**Table of ionisation energy and minimum direct gap for films with (100) faces**

We ran HSE06 calculations in VASP on 10 films with (100) faces, and the table shows the resulting ionisation energy and minimum direct gap. The geometries were taken from an earlier relaxation with PBE.

| crystal | crystal structure | film | ionisation energy (eV) | minimum direct gap (eV) |
|---|---|---|---|---|
| Sc2GeTe3Se(100) | Imm2 | 8.7 Å | 5.0 | 1.097 |
| GaIn2Sb3(100) | I-4m2 | 9.2 Å | 4.9 | 1.102 |
| Li3PSe4(100) | I-42m | 8.9 Å | 6.0 | 2.152 |
| Al3SbAs2(100) | I-4m2 | 4.2 Å | 5.6 | 2.235 |
| Cu3I2Br(100) | Imm2 | 4.2 Å | 5.7 | 3.217 |
| CsGaS2(100) | C2/c | 10.7 Å | 5.7 | 3.510 |
| SrBiBrO2(100) | Cmcm | 5.9 Å | 7.1 | 3.573 |
| Cs2CdCl4(100) | I4/mmm | 8.1 Å | 6.7 | 4.775 |
| ZrO2(100) | P4_2/nmc | 3.6 Å | 7.3 | 5.215 |
| Al2O3(100) | C2/m | 11.6 Å | 8.2 | 6.112 |

The largest minimum direct gap in the table belongs to Al2O3(100) (6.112 eV), and the smallest to Sc2GeTe3Se(100) (1.097 eV). As a rule of thumb for this table, a larger minimum direct gap goes along with a higher ionisation energy, though not in every case. The tendency does not hold for Cu3I2Br(100) and Li3PSe4(100). Although the minimum direct gap of Cu3I2Br(100) is larger (3.217 eV against 2.152 eV), its ionisation energy is lower than that of Li3PSe4(100) (5.7 eV against 6.0 eV). Splitting the table helps here: the 3 crystals that contain oxygen reach a mean minimum direct gap of 4.967 eV, and the remaining ones 2.584 eV.